## Table of density of states near the Fermi level and mean nearest-neighbour distance for films with (0001) faces

The following table holds results for 7 films with (0001) faces, namely their density of states near the Fermi level and mean nearest-neighbour distance. These were computed with PBEsol in SIESTA 5.4.2.

| crystal | crystal structure | film | DOS within 0.2 eV of the Fermi level (states/eV per atom) | mean nearest-neighbour distance (Å) |
|---|---|---|---|---|
| La(0001) | – | 15 Å, La at the surface | 2.3 | 3.641 |
| Zr(0001) | hcp | 15.5 Å | 1.3 | 3.073 |
| CrMoSn4(0001) | – | 10 Å, Mo at the surface | 0.7 | 2.794 |
| Mg7In2Au3(0001) | – | 13 Å, In at the surface | 0.5 | 2.775 |
| Mg2AuHg(0001) | – | 8 Å, Hg at the surface | 0.4 | 2.752 |
| Mg7Au3Hg2(0001) | – | 13 Å, Hg at the surface | 0.4 | 2.723 |
| Li2AgP(0001) | P6_3/mmc | 11.5 Å | 0.1 | 2.510 |

Of the crystals in the table, La(0001) has the highest density of states near the Fermi level, at 2.3 states/eV per atom, and Li2AgP(0001) has the lowest, at 0.1 states/eV per atom. As a general tendency, the mean nearest-neighbour distance and the density of states near the Fermi level rise together: crystals whose mean nearest-neighbour distance is larger usually have a higher density of states near the Fermi level. The 3 crystals that contain gold have a mean density of states near the Fermi level of 0.4 states/eV per atom, against 1.1 states/eV per atom for the rest.